Computed mean nearest-neighbour distance, formation energy and density, crystals that contain yttrium

The table lists the mean nearest-neighbour distance, formation energy and density of 13 crystals that contain yttrium, calculated with MACE-MPA-0 in MACE. The column for mean atomic mass follows directly from each formula and involves no calculation of the crystal. Caveat: these results do not establish that every crystal here can be made. Some exist only on paper.

```
crystal             mean nearest-neighbour distance (Å)  formation energy (eV/atom)  mean atomic mass (u)  density (g/cm³)
YInN2 (P4/mmm)                                   2.4044                       -0.71                 57.94             6.87
ErY (WC type)                                    3.4929                        0.00                128.08             6.77
La3YO6 (Cm)                                      2.3568                       -3.60                 60.16             6.28
Y2ScGaN4 (R-3m)                                  2.2983                       -1.30                 43.56             5.74
La2YAlO6 (P3m1)                                  2.2056                       -3.20                 48.97             5.73
YGaO3 (P6_3/mmc)                                 2.0049                       -2.87                 41.33             5.37
La2YAlO6 (P-6m2)                                 2.1269                       -3.44                 48.97             5.25
YScN2 (P4/mmm)                                   2.3646                       -1.77                 40.47             5.06
BaCaYNbO6 (F-43m)                                2.2291                       -3.09                 45.52             4.98
YSc3AlGaN6 (C2)                                  2.1251                       -1.36                 33.71             4.91
YInSiGeO7 (P1)                                   1.7882                       -2.58                 37.86             4.69
Y2CdS4 (spinel)                                  2.6444                       -1.68                 59.78             3.82
YMg2 (cubic Laves)                               3.2092                       -0.09                 45.84             2.89
```

Crystals with a higher mean atomic mass mostly have a larger mean nearest-neighbour distance as well. Compare La2YAlO6 (P-6m2) and YScN2. The mean atomic mass is 48.97 u for La2YAlO6 (P-6m2) and 40.47 u for YScN2, and the mean nearest-neighbour distance is 2.1269 Å for La2YAlO6 (P-6m2) and 2.3646 Å for YScN2. The crystal with the higher mean atomic mass thus has the smaller mean nearest-neighbour distance, against the tendency. The comparison of La3YO6 with YMg2 gives another exception. The values of mean atomic mass are 60.16 u for La3YO6 and 45.84 u for YMg2, and those of mean nearest-neighbour distance are 2.3568 Å and 3.2092 Å. The mean atomic mass of La3YO6 is thus higher, while its mean nearest-neighbour distance is smaller. BaCaYNbO6 and YMg2 have nearly the same mean atomic mass (45.52 u and 45.84 u) but clearly different mean nearest-neighbour distances (2.2291 Å and 3.2092 Å). The mean nearest-neighbour distance is largest for ErY, at 3.4929 Å, and smallest for YInSiGeO7, at 1.7882 Å.